The table below lists the minimum direct gaps of 12 crystals of two elements, calculated with RPBE+D3 in GPAW. Before these calculations, all structures were relaxed with PBEsol. The mean atomic mass column was taken from the formula, not from the calculations.

```
crystal	structure	mean atomic mass (u)	minimum direct gap (eV)
BN	wurtzite	12.41	8.40
SiO2	I-42d	20.03	6.76
SiO2	P3_221	20.03	6.35
Si3N4	P6_3/m	20.04	4.60
BeTe	zinc blende	68.31	3.94
SiC	P6_3mc	20.05	3.20
SiC	P3m1	20.05	3.19
Ga2O3	R-3c	37.49	2.94
Ge3N4	P6_3/m	39.13	2.23
SnO2	P3_221	50.24	1.95
AgCl	wurtzite	71.66	1.41
Sn3N4	P6_3/m	58.88	0.21
```

- A higher mean atomic mass mostly went together with a smaller minimum direct gap.
- BeTe and Ga2O3 went against this trend. BeTe had the higher mean atomic mass of the two (68.31 u against 37.49 u), yet its minimum direct gap was larger: 3.94 eV against 2.94 eV.
- SiO2 (I-42d) (20.03 u) and SiC (P3m1) (20.05 u) were nearly equal in mean atomic mass. The minimum direct gap, however, was 6.76 eV for SiO2 (I-42d) and 3.19 eV for SiC (P3m1).